Density, formation energy and lattice parameter a across crystals of space group Pm-3 that contain platinum

Here 9 crystals of space group Pm-3 that contain platinum appear with their density, formation energy and lattice parameter a, each computed with PBE using VASP 6.6.1.

| crystal | density (g/cm³) | formation energy (eV/atom) | a (Å) |
|---|---|---|---|
| V6PtSi | 8.1 | -0.4444 | 4.7610 |
| Nb6AlPt | 9.3 | -0.3223 | 5.1862 |
| Ta6AlPt | 15.5 | -0.2802 | 5.1962 |
| MgZnPt6O8 | 11.9 | -0.6187 | 5.7793 |
| CaMgPt6O8 | 11.5 | -0.9475 | 5.8204 |
| SrMgPt6O8 | 11.7 | -0.9556 | 5.8436 |
| MgPt6PbO8 | 12.7 | -0.6942 | 5.8502 |
| BaMgPt6O8 | 11.9 | -0.9224 | 5.8809 |
| CaPt6PbO8 | 12.5 | -0.7933 | 5.9070 |

The formation energy ranges from -0.9556 eV/atom for SrMgPt6O8 to -0.2802 eV/atom for Ta6AlPt. In most pairs of crystals, the one with the higher formation energy has the smaller lattice parameter a. Compare CaPt6PbO8 with SrMgPt6O8: CaPt6PbO8 has the higher formation energy (-0.7933 eV/atom versus -0.9556 eV/atom) but the larger lattice parameter a (5.9070 Å versus 5.8436 Å). Ta6AlPt and V6PtSi form one more exception. Ta6AlPt has the higher formation energy, -0.2802 eV/atom against -0.4444 eV/atom, but the lattice parameter a of Ta6AlPt, at 5.1962 Å, is larger than the 4.7610 Å we find for V6PtSi. Along CaMgPt6O8 -0.9475 eV/atom, SrMgPt6O8 -0.9556 eV/atom, BaMgPt6O8 -0.9224 eV/atom, where only one element moves down its group, the formation energy goes up and down.